For 8 crystals of the Cu3Au type that contain silver, the density and volume per atom listed in the table are results of calculations carried out with UPET at the PET-OMAD-S level. Only the mean atomic mass is independent of the calculations, being determined by the formula alone.

```
crystal  density (g/cm³)  mean atomic mass (u)  volume per atom (Å³)
Ca3Ag              3.074                 57.03                 30.80
Sr3Ag              4.044                 92.68                 38.06
KAg3               7.218                 90.68                 20.86
Ag3As              9.728                 99.63                 17.01
AgPb3             11.317                182.37                 26.76
AgPd3             11.821                106.78                 15.00
Ag3Hg             12.434                131.05                 17.50
AgW3              17.486                164.85                 15.65
```

In most of these crystals a higher density is matched by a smaller volume per atom, although this holds as a tendency rather than a rule. One departure from the trend concerns Sr3Ag and Ca3Ag. Although the density of Sr3Ag is higher, at 4.044 g/cm³ compared with 3.074 g/cm³, its volume per atom is larger, 38.06 Å³ against 30.80 Å³. The higher density of Sr3Ag compared with Ca3Ag, despite its larger volume per atom, follows from its heavier atoms, whose mean mass is 92.68 u against 57.03 u.